## Crystals of three elements: band gaps

This table holds calculated values for 10 crystals of three elements. It gives their band gaps. GLLB-SC in GPAW 26.7.0 was used. The structures come from an earlier relaxation with PBEsol. The mean atomic mass comes from the formula, not from the calculations.

```
crystal   structure  band gap (eV)  mean atomic mass (u)
KHF2         I4/mcm          13.37                 19.53
LiGaS2          R3m           1.98                 35.20
Mg3Te2Se       Imm2           4.16                 67.85
Zn2CdS3       I-4m2           3.05                 56.56
LiAg3Cl4      Pm-3m           2.54                 59.04
Hf3TiO8       P-4m2           4.32                 59.28
SiGeO4       I4_1md           5.28                 27.45
Hf2GeO6        C222           8.43                 58.40
HfTi3O8        Immm           4.05                 37.51
HfTiO4         P2/c           5.29                 48.39
```

The band gap ranges from 1.98 eV for LiGaS2 to 13.37 eV for KHF2. There is no clear link between the band gap and the mean atomic mass here. For SiGeO4, the band gap is 5.28 eV and the mean atomic mass is 27.45 u. For HfTiO4, they are 5.29 eV and 48.39 u. So the band gap matches closely, but the mean atomic mass clearly differs.